# Table of ionisation energy, energy above the bulk, band gap and electron affinity for sheets that contain arsenic

Here you'll find 8 sheets that contain arsenic. For each, the ionisation energy, energy above the bulk, band gap and electron affinity were calculated with PBE+D3(BJ) in GPAW.

```
crystal	form	ionisation energy (eV)	energy above the bulk (J/m²)	band gap (eV)	electron affinity (eV)
Bi2SbAsTe5Se	single layer	4.98	0.5	0.54	4.4
CaAsTe3	3 layers	5.44	0.3	0.62	4.8
As2Te3	single layer	4.70	0.6	0.65	4.1
AsI3	single layer	6.14	0.2	2.23	3.9
AsPO4	single layer	8.67	0.8	4.37	4.3
AsP	single layer	4.55	0.6	0.62	3.9
SbAsTe2Se	single layer	4.83	0.5	0.74	4.1
BiAsN2F2	2 layers	6.03	0.3	2.29	3.7
```

Crystals with a higher ionisation energy tend to have a larger band gap as well. Bi2SbAsTe5Se and As2Te3 go against the trend. With 4.98 eV against 4.70 eV, Bi2SbAsTe5Se has the higher ionisation energy, yet its band gap of 0.54 eV is smaller than the 0.65 eV of As2Te3. AsPO4 comes out on top for ionisation energy with 8.67 eV, while AsP sits at the bottom with 4.55 eV.